### Calculated density of states near the Fermi level and maximum atomic spin moment across crystals of space group I4/mmm

The table lists 8 crystals of space group I4/mmm. For each one it gives the density of states near the Fermi level and maximum atomic spin moment. All values were calculated with r2SCAN in VASP.

| crystal | DOS within 0.2 eV of the Fermi level (states/eV per atom) | max. spin moment of an atom (μB) |
|---|---|---|
| Co3Pd2Pt2 | 0.9 | 2.064 |
| FeCo2Pd | 0.7 | 3.039 |
| MnNi3 | 0.6 | 3.616 |
| VAg8 | 0.5 | 2.747 |
| Al3Fe4 | 0.4 | 2.605 |
| Sr2CrO4 | 0.4 | 2.006 |
| Sc2NiO4 | 0.1 | 1.581 |
| Y2NiO4 | 0.1 | 1.644 |

Sort the crystals by maximum atomic spin moment, and the density of states near the Fermi level mostly climbs along with it. MnNi3 and Co3Pd2Pt2 go against the trend. The maximum atomic spin moment is 3.616 μB for MnNi3 and 2.064 μB for Co3Pd2Pt2. But the density of states near the Fermi level is 0.6 states/eV per atom for MnNi3 and 0.9 states/eV per atom for Co3Pd2Pt2, so it is lower for MnNi3.